The table below collects the effective electron mass and effective hole mass for 6 crystals that contain cadmium, computed with PBE+D3(BJ) in GPAW. These calculations start from structures relaxed earlier with another method, namely r2SCAN.

```json
[
  {"crystal": "Mg3Zn3Cd2Se8 (Cmm2)", "electron mass (mₑ)": 0.126, "hole mass (mₑ)": 0.33},
  {"crystal": "CdSnO3 (Pnma)", "electron mass (mₑ)": 0.161, "hole mass (mₑ)": 1.90},
  {"crystal": "Cd4TeSe2S (Cm)", "electron mass (mₑ)": 0.063, "hole mass (mₑ)": 0.17},
  {"crystal": "Mg3Zn3Cd2S8 (Cmm2)", "electron mass (mₑ)": 0.198, "hole mass (mₑ)": 0.50},
  {"crystal": "Mg3Zn3Cd2Te8 (Cmm2)", "electron mass (mₑ)": 0.115, "hole mass (mₑ)": 0.27},
  {"crystal": "ZnCd6HgSe8 (P1)", "electron mass (mₑ)": 0.049, "hole mass (mₑ)": 0.14}
]
```

Nothing in the table has an effective electron mass above that of Mg3Zn3Cd2S8, 0.198 mₑ, or below that of ZnCd6HgSe8, 0.049 mₑ. Most of the time, the crystal with the larger effective electron mass is also the one with the larger effective hole mass. One exception is Mg3Zn3Cd2S8 against CdSnO3: Mg3Zn3Cd2S8 has the larger effective electron mass (0.198 mₑ against 0.161 mₑ), yet its effective hole mass is smaller, 0.50 mₑ against 1.90 mₑ.